The minimum direct gap and volume per atom of crystals of space group I-42m from calculation

Here we turn to 14 crystals of space group I-42m. Their minimum direct gap and volume per atom, as listed in the table, come from calculations with PBEsol performed in VASP.

```
crystal     minimum direct gap (eV)  volume per atom (Å³)
KYSi2O6                         3.7                   9.4
Zr2HfTiO8                       3.5                  10.8
BaHfAl2O6                       3.4                  10.7
KScHf2O6                        3.3                  12.4
NaScZr2O6                       3.3                  12.5
KScZr2O6                        3.2                  12.7
LiHf2BiO6                       2.3                  12.8
Na2CdSnS4                       2.1                  21.7
ZrGe3O8                         1.9                  10.0
KYSn2O6                         1.7                  12.8
NaLaGe2O6                       1.4                  10.7
Zr3HfSe8                        0.6                  23.3
In4AsP3                         0.3                  26.1
AlCd2AuSe4                      0.1                  26.0
```

Broadly speaking, volume per atom and minimum direct gap move in opposite directions: the crystals whose volume per atom is larger mostly show a smaller minimum direct gap. A comparison of NaScZr2O6 with ZrGe3O8 runs the other way. With 12.5 Å³ against 10.0 Å³, the volume per atom of NaScZr2O6 is larger, while its minimum direct gap, 3.3 eV against 1.9 eV, is larger. In the case of KScZr2O6 and NaLaGe2O6, the trend fails as well. With 12.7 Å³, the volume per atom of KScZr2O6 is larger than that of NaLaGe2O6 (10.7 Å³), whereas the minimum direct gap of KScZr2O6, at 3.2 eV, is larger than the 1.4 eV of NaLaGe2O6. The largest minimum direct gap in the table, 3.7 eV, belongs to KYSi2O6, whereas AlCd2AuSe4 has the smallest, 0.1 eV.